# The density of states near the Fermi level, elastic constant C44 and Debye temperature of crystals that contain copper

The values in the table come from PBEsol calculations in VASP and give the density of states near the Fermi level, elastic constant C44 and Debye temperature of 12 crystals that contain copper.

| crystal | structure | DOS within 0.2 eV of the Fermi level (states/eV per atom) | C44 (GPa) | elastic Debye temperature (K) |
|---|---|---|---|---|
| Y3Zn2Cu | P4/mmm | 0.984 | 39.65 | 286.2 |
| GdCu | CsCl type | 0.860 | 37.28 | 231.7 |
| SrCuPdGe2 | I-4m2 | 0.471 | 36.23 | 282.2 |
| AlCuPt2 | I-4m2 | 0.374 | 41.92 | 248.8 |
| InCu2Sn | P-6m2 | 0.334 | 56.13 | 251.6 |
| NiCu7 | Fm-3m | 0.321 | 100.72 | 391.7 |
| ZnNiCu2 | P4/mmm | 0.280 | 104.59 | 417.2 |
| InCuAg2 | P3m1 | 0.276 | 28.98 | 210.5 |
| CdCu | P4/mmm | 0.256 | 71.05 | 231.8 |
| Al3NiCu | P-3m1 | 0.187 | 86.93 | 578.7 |
| ScCuSn | half-Heusler | 0.171 | 59.40 | 368.0 |
| Cu2Ag2TeSe | P4mm | 0.132 | 7.06 | 159.3 |

The Debye temperature and the elastic constant C44 largely go together: a higher Debye temperature usually comes with a higher elastic constant C44. Compared with CdCu, Y3Zn2Cu has a higher Debye temperature, 286.2 K against 231.8 K, but an elastic constant C44 that is lower, 39.65 GPa against 71.05 GPa.

Likewise, SrCuPdGe2 has a higher Debye temperature than AlCuPt2 (282.2 K versus 248.8 K) and still has an elastic constant C44 that is lower, with 36.23 GPa against 41.92 GPa. Of the crystals in the table, 3 contain nickel. Their mean elastic constant C44 is 97.41 GPa, that of the others 41.97 GPa. The elastic constant C44 is highest for ZnNiCu2, at 104.59 GPa, and lowest for Cu2Ag2TeSe, at 7.06 GPa.